For 8 crystals that contain carbon, the transverse speed of sound and elastic constant C12 given below were calculated at the PET-OMat-S level using UPET.

\begin{tabular}{lrr}
\hline
crystal & transverse speed of sound (km/s) & C12 (GPa) \\
\hline
SnC (P6\_3mc) & 3.7 & 67.72 \\
LuNbC2 (R-3m) & 4.0 & 99.49 \\
Sc3GaC (Pm-3m) & 4.6 & 38.21 \\
Zr4HfC2N3 (R-3m) & 4.3 & 130.52 \\
SiC3 (P-4m2) & 8.6 & 17.11 \\
Fe3GeC (Pm-3m) & 3.7 & 102.16 \\
Al2CS (P3m1) & 4.7 & 65.21 \\
HfTa4W2C7 (R3m) & 3.6 & 181.65 \\
\hline
\end{tabular}

As a rule, though not without exception, the crystals with a higher transverse speed of sound show a lower elastic constant C12. The tendency does not hold for Zr4HfC2N3 and SnC. Although Zr4HfC2N3 has a higher transverse speed of sound (4.3 km/s, against 3.7 km/s for SnC), its elastic constant C12 of 130.52 GPa is higher than the 67.72 GPa of SnC. The elastic constant C12 ranges from 17.11 GPa for SiC3 to 181.65 GPa for HfTa4W2C7.